# Calculated minimum direct gaps of crystals of space group C2/c

The minimum direct gaps given here for 13 crystals of space group C2/c come from PBE calculations in SIESTA. The mean atomic mass is not calculated but follows from the formula.

```
crystal    minimum direct gap (eV)  mean atomic mass (u)
NaScSi2O6                    5.132                    22
NaVO3                        3.203                    24
TiO2                         3.506                    27
Zn3P2O8                      3.505                    30
Li6Hf2O7                     4.504                    34
SrC2                         2.479                    37
Si2Ge                        0.493                    43
LiTaO3                       4.168                    47
Bi2Se3O10                    3.245                    54
Ba2HgO3                      1.317                    87
KFeTe2                       0.444                    88
RbFeTe2                      0.522                    99
CsFeTe2                      0.610                   111
```

- The minimum direct gap ranges from 0.444 eV for KFeTe2 to 5.132 eV for NaScSi2O6.
- The mean atomic mass mostly falls as the minimum direct gap rises, being lower in crystals whose minimum direct gap is larger.
- The tendency fails for LiTaO3 compared with NaVO3: minimum direct gap 4.168 eV against 3.203 eV, yet mean atomic mass 47 u against 24 u, so its mean atomic mass is higher despite its larger minimum direct gap.
- The 8 crystals that contain oxygen have a mean minimum direct gap of 3.572 eV, the others one of 0.910 eV.
- The minimum direct gap rises at every step down the group: KFeTe2 0.444 eV, RbFeTe2 0.522 eV, CsFeTe2 0.610 eV.